### Crystals that contain tin: bulk modulus, density and Debye temperature

The following values of bulk modulus, density and Debye temperature were obtained by calculation for 6 crystals that contain tin. All calculations used r2SCAN as implemented in GPAW 26.7.0.

\begin{tabular}{lrrrr}
\hline
crystal & structure & bulk modulus (GPa) & density (g/cm³) & elastic Debye temperature (K) \\
\hline
SnC & zinc blende & 137.8 & 6.789 & 487 \\
GeSn & rock salt & 66.0 & 6.760 & 225 \\
CdSnSb2 & I-42d & 42.6 & 5.660 & 193 \\
GeSn & Pmma & 54.1 & 5.527 & 266 \\
Cd2SnPbP4 & I-4 & 61.0 & 5.348 & 262 \\
CsSnCl3 & cubic perovskite & 26.5 & 3.446 & 185 \\
\hline
\end{tabular}

A higher bulk modulus mostly goes together with a higher density in this table. An exception is found in Cd2SnPbP4 and CdSnSb2: the bulk modulus of Cd2SnPbP4 is higher (61.0 GPa against 42.6 GPa), but its density of 5.348 g/cm³ is lower than the 5.660 g/cm³ of CdSnSb2. The highest density in the table is that of SnC, at 6.789 g/cm³, and the lowest is that of CsSnCl3, at 3.446 g/cm³.